# Films with (100) faces: band gap, electron affinity and surface energy

Data: band gap, electron affinity and surface energy of 7 films with (100) faces, each value calculated in VASP 6.6.1 with PBE.

| crystal | crystal structure | film | band gap (eV) | electron affinity (eV) | surface energy (J/m²) |
|---|---|---|---|---|---|
| Nb2S5(100) | C2 | 11.7 Å | 0.7 | 5.59 | 0.13 |
| MgCd3HgTe5(100) | Imm2 | 7.0 Å | 1.2 | 3.95 | 0.23 |
| K4I2O(100) | I4/mmm | 5.4 Å | 1.4 | 1.73 | 0.15 |
| Ta2O5(100) | Cmmm | 9.7 Å | 2.2 | 3.88 | 0.70 |
| LaVO4(100) | I4_1/amd | 7.5 Å | 3.1 | 3.85 | 0.40 |
| TiO2(100) | rutile | 4.6 Å | 3.2 | 4.79 | 0.56 |
| HfO2(100) | Pca2_1 | 7.9 Å | 4.1 | 2.98 | 1.18 |

Highest value of band gap: HfO2(100), 4.1 eV. Lowest value: Nb2S5(100), 0.7 eV. Crystals with a higher surface energy mostly have a larger band gap as well. Compare MgCd3HgTe5(100) with K4I2O(100): the surface energy is 0.23 J/m² and 0.15 J/m², so MgCd3HgTe5(100) has the higher surface energy. The band gap of MgCd3HgTe5(100) (1.2 eV) is nevertheless smaller than that of K4I2O(100) (1.4 eV).